**Density of states near the Fermi level and Fermi velocity of crystals of three elements**

We calculate the density of states near the Fermi level and Fermi velocity of 8 crystals of three elements. We use rev-vdW-DF2 and run the calculations in CP2K 2026.2. The table below shows the results. The crystal structures come from an earlier relaxation with PBE. Mean atomic mass is a property of the formula. It is not an output of the calculations.

| crystal | mean atomic mass (u) | DOS within 0.2 eV of the Fermi level (states/eV per atom) | mean Fermi velocity (×10⁵ m/s) |
|---|---|---|---|
| Cd2AsI (R-3m) | 107 | 0.244 | 5.8 |
| Mg2ZnPd (Heusler) | 55 | 0.307 | 11.1 |
| NbW2Mo (Imm2) | 139 | 0.432 | 7.6 |
| Cd2PI (R-3m) | 96 | 0.212 | 5.2 |
| GaBC (P-6m2) | 31 | 0.262 | 7.5 |
| Cd2SbI (R-3m) | 118 | 0.306 | 6.9 |
| WSiGe (I4mm) | 95 | 0.184 | 4.8 |
| CuAuSn2 (P-3m1) | 124 | 0.339 | 11.0 |

Mg2ZnPd has the highest Fermi velocity in the table, at 11.1 ×10⁵ m/s. WSiGe has the lowest, at 4.8 ×10⁵ m/s. Crystals with a higher Fermi velocity mostly have a higher density of states near the Fermi level as well. An exception is Mg2ZnPd against NbW2Mo: Mg2ZnPd has the higher Fermi velocity of the two (11.1 ×10⁵ m/s against 7.6 ×10⁵ m/s), yet its density of states near the Fermi level of 0.307 states/eV per atom is lower than that of NbW2Mo (0.432 states/eV per atom).